Worked example: formation energy and density of states near the Fermi level of crystals that contain molybdenum

We start from 9 crystals that contain molybdenum. For each of them the table gives the formation energy and density of states near the Fermi level, calculated at the PBEsol level with VASP.

| crystal | structure | formation energy (eV/atom) | DOS within 0.2 eV of the Fermi level (states/eV per atom) |
|---|---|---|---|
| Mo2AlC | P6_3/mmc | -0.2197 | 0.486 |
| MoP4 | C2/c | -0.4121 | 0.086 |
| Mo2Si2CN | Cmmm | 0.3399 | 0.553 |
| RhMo | WC type | -0.1181 | 0.929 |
| MoSeO4 | Cmmm | -1.1639 | 0.479 |
| IrMo2 | fluorite | 0.6099 | 0.986 |
| MoGe | P2_13 | -0.1759 | 0.725 |
| Hf2WMoN4 | C2/m | -1.0322 | 0.242 |
| TaAlW2Mo4 | R-3m | -0.0732 | 0.710 |

In most cases, the crystal with the higher formation energy also has the higher density of states near the Fermi level. A counterexample is found in MoP4 and MoSeO4: -0.4121 eV/atom against -1.1639 eV/atom in formation energy, so MoP4 has the higher formation energy, but 0.086 states/eV per atom against 0.479 states/eV per atom in density of states near the Fermi level, so its density of states near the Fermi level is lower. The formation energy is highest for IrMo2, at 0.6099 eV/atom, and lowest for MoSeO4, at -1.1639 eV/atom.